Calculated Debye temperature and mean nearest-neighbour distance of crystals of space group Pm-3m

The table below holds the Debye temperature and mean nearest-neighbour distance for 8 crystals of space group Pm-3m. All values are computed with r2SCAN in VASP 6.6.1.

| crystal | elastic Debye temperature (K) | mean nearest-neighbour distance (Å) |
|---|---|---|
| Zr3VC4 | 750.1 | 2.299 |
| SrMg3O4 | 706.6 | 2.284 |
| Nb4CN3 | 665.7 | 2.214 |
| TlMo3N | 444.9 | 2.265 |
| Ca4SeS3 | 429.8 | 2.882 |
| Ca3SnSe4 | 303.8 | 2.983 |
| K3SeF | 273.0 | 2.759 |
| K4I3Cl | 151.3 | 3.472 |

I see a tendency for crystals with a higher Debye temperature to have a smaller mean nearest-neighbour distance, with some exceptions. Zr3VC4 has a higher Debye temperature than Nb4CN3 (750.1 K against 665.7 K), yet its mean nearest-neighbour distance is larger (2.299 Å against 2.214 Å).